## Calculated lattice parameter a and density of crystals of space group P4/nmm that contain copper

The table below lists the lattice parameter a and density of 11 crystals of space group P4/nmm that contain copper. All values were calculated with PBE in the unnamed code.

| crystal | a (Å) | density (g/cm³) |
|---|---|---|
| TiCu | 3.1247 | 6.40 |
| CuGeO2 | 3.7776 | 4.77 |
| YCuAs2 | 3.9101 | 6.64 |
| TmCuAs2 | 3.9426 | 8.43 |
| LaCuSO | 3.9970 | 6.08 |
| ErCuAs2 | 3.9394 | 8.37 |
| Al4CuRu | 4.1350 | 4.55 |
| ZrCuSi2 | 3.7097 | 5.61 |
| GdCuAs2 | 3.9354 | 7.99 |
| Cu2Sb | 4.0324 | 8.27 |
| CuHgAs | 3.9361 | 9.85 |

The density does not follow the lattice parameter a in any evident way. YCuAs2 and CuHgAs have nearly the same lattice parameter a, at 3.9101 Å and 3.9361 Å. Their densities, however, differ clearly: 6.64 g/cm³ and 9.85 g/cm³. The lattice parameter a ranges from 3.1247 Å for TiCu to 4.1350 Å for Al4CuRu.